The following table gathers the electron affinity and mean nearest-neighbour distance of 10 films that contain arsenic. All values come from calculations with r2SCAN, carried out in VASP 6.6.1.

| crystal | crystal structure | film | electron affinity (eV) | mean nearest-neighbour distance (Å) |
|---|---|---|---|---|
| GaIn2Sb2As(010) | Imm2 | 19.9 Å | 4.51 | 2.629 |
| TaAs(110) | I4_1md | 6.1 Å | 4.10 | 2.577 |
| MgSnAs2(110) | I-42d | 8.6 Å | 4.28 | 2.575 |
| TaNbAsP(010) | Pc | 14.5 Å | 3.94 | 2.524 |
| GaAlAs2(11-20) | R3m | 6.1 Å | 4.87 | 2.438 |
| Al5SbAs3P(010) | Cm | 8.1 Å | 4.11 | 2.417 |
| Al2AsP(110) | Pmn2_1 | 10.2 Å | 3.71 | 2.349 |
| Al2B3As5(100) | C2 | 8.2 Å | 3.90 | 2.178 |
| CsAsF6(11-20) | R-3 | 11.1 Å | 3.17 | 1.914 |
| Mg2As2O7(110) | C2/m | 5.1 Å | 3.93 | 1.746 |

Of the crystals in the table, GaAlAs2(11-20) has the largest electron affinity, 4.87 eV, and CsAsF6(11-20) the smallest, 3.17 eV. The table suggests that the electron affinity generally follows the mean nearest-neighbour distance: crystals whose mean nearest-neighbour distance is larger mostly have an electron affinity that is larger too. Looking closely, TaAs(110) and GaAlAs2(11-20) do not fit the pattern. The mean nearest-neighbour distance is 2.577 Å for TaAs(110) and 2.438 Å for GaAlAs2(11-20), while the electron affinity is 4.10 eV for TaAs(110) and 4.87 eV for GaAlAs2(11-20), so the electron affinity of TaAs(110) is smaller. We see the same kind of departure in TaNbAsP(010) and Al5SbAs3P(010). Of the two, TaNbAsP(010) has the larger mean nearest-neighbour distance, with 2.524 Å against 2.417 Å for Al5SbAs3P(010), and yet the electron affinity of TaNbAsP(010), 3.94 eV, is smaller than that of Al5SbAs3P(010), 4.11 eV.